Comparing crystals of two elements by minimum direct gaps

Using PBEsol0 in VASP 6.6.1, we calculated the minimum direct gaps of 10 crystals of two elements, and the results are collected in the table below. The structures used here come from an earlier relaxation with LDA, a different method from the one used for the values. Unlike the other columns, the mean atomic mass was not calculated but simply read off the chemical formula.

\begin{tabular}{lrrr}
\hline
crystal & structure & mean atomic mass (u) & minimum direct gap (eV) \\
\hline
PbTe & P6\_3/mmc & 167.40 & 2.1 \\
K2O & antifluorite & 31.40 & 4.8 \\
ZnTe & wurtzite & 96.49 & 3.0 \\
CdTe & wurtzite & 120.00 & 2.3 \\
K2Te & antifluorite & 68.60 & 3.8 \\
GaAs & wurtzite & 72.32 & 2.2 \\
InAs & wurtzite & 94.87 & 1.2 \\
AlAs & wurtzite & 50.95 & 3.3 \\
K2Se & antifluorite & 52.39 & 4.0 \\
MgTe & wurtzite & 75.95 & 4.0 \\
\hline
\end{tabular}

On the whole, crystals with a larger minimum direct gap have a lower mean atomic mass, though the rule is not strict. One pair that breaks the pattern is MgTe and AlAs. Although MgTe has a larger minimum direct gap (4.0 eV, compared with 3.3 eV for AlAs), its mean atomic mass is higher (75.95 u, compared with 50.95 u). Where only one element changes, going down a group of the periodic table, the minimum direct gap drops each time (AlAs 3.3 eV, GaAs 2.2 eV, InAs 1.2 eV).